The table we put together listed the product of resistivity and mean free path and c-axis Drude plasma energy of 8 crystals that contain rhodium, all calculated with r2SCAN+rVV10 in the unnamed code.

| crystal | structure | resistivity × mean free path (×10⁻¹⁶ Ω m²) | c-axis Drude plasma energy (eV) |
|---|---|---|---|
| RhW | P4/mmm | 7.788 | 6.85 |
| NbAlRh2 | P4/mmm | 8.364 | 6.62 |
| Al3Ni2Rh | P-3m1 | 8.020 | 6.47 |
| AlRh2W | P4/mmm | 13.855 | 5.33 |
| AlCuRh2 | P4/mmm | 8.013 | 5.31 |
| AuRhSn2 | P-3m1 | 10.224 | 5.19 |
| AlRh2Mo | P4/mmm | 13.467 | 5.02 |
| Al3NiRhRu | P4mm | 16.604 | 3.85 |

Of all the crystals, Al3NiRhRu had the largest product of resistivity and mean free path, 16.604 ×10⁻¹⁶ Ω m², and RhW had the smallest product of resistivity and mean free path, 7.788 ×10⁻¹⁶ Ω m². On the whole, c-axis Drude plasma energy and product of resistivity and mean free path pulled in opposite directions here. Where the c-axis Drude plasma energy was higher, the product of resistivity and mean free path was mostly smaller. NbAlRh2 and AlCuRh2 were among the cases that broke the trend. With 6.62 eV, NbAlRh2 had a c-axis Drude plasma energy that was higher than the 5.31 eV of AlCuRh2, and still its product of resistivity and mean free path of 8.364 ×10⁻¹⁶ Ω m² was larger than the 8.013 ×10⁻¹⁶ Ω m² of AlCuRh2.